## Crystals that contain aluminium: calculated band gaps

This entry collects band gaps for 16 crystals that contain aluminium. The values come from HSE12 calculations carried out in VASP. Before these calculations, the structures had been relaxed using r2SCAN. Mean atomic masses are taken from the chemical formula rather than from the calculations.

```
crystal,structure,mean atomic mass (u),band gap (eV)
Al2TeSeS,Cc,59,3.71
AlGaTeSeS,Cc,67,3.11
Al3GaTe2Se2S2,P1,63,3.04
AlGa3Te2Se2S2,P1,71,3.03
AlCuTeS,P-4,63,2.52
Al4Cu4Te3SeS4,P1,60,2.50
AlCd2AgSe4,I-42m,84,2.16
Al2BP3,I-4m2,26,1.92
AlCd2AgSe4,Pmm2,84,0.90
Al2Ru,Fddd,52,0.81
AlCd2AgSe4,Amm2,84,0.57
Al7Co3Ni2Pt2,P2/m,62,0.00
Al7Ni5Pt2,P2/m,62,0.00
Al3Cu2,P-3m1,42,0.00
AlP,NiAs type,29,0.00
MgAl2AgAu2,P-3m1,97,0.00
```

Although the mean atomic mass is nearly equal for AlCuTeS and Al7Ni5Pt2 (63 u against 62 u), their band gap differs markedly: 2.52 eV against 0.00 eV. Within this set, the mean atomic mass and the band gap vary largely independently of each other.

It should be borne in mind that such calculations do not establish whether all of these crystals can be made. Some are only on paper.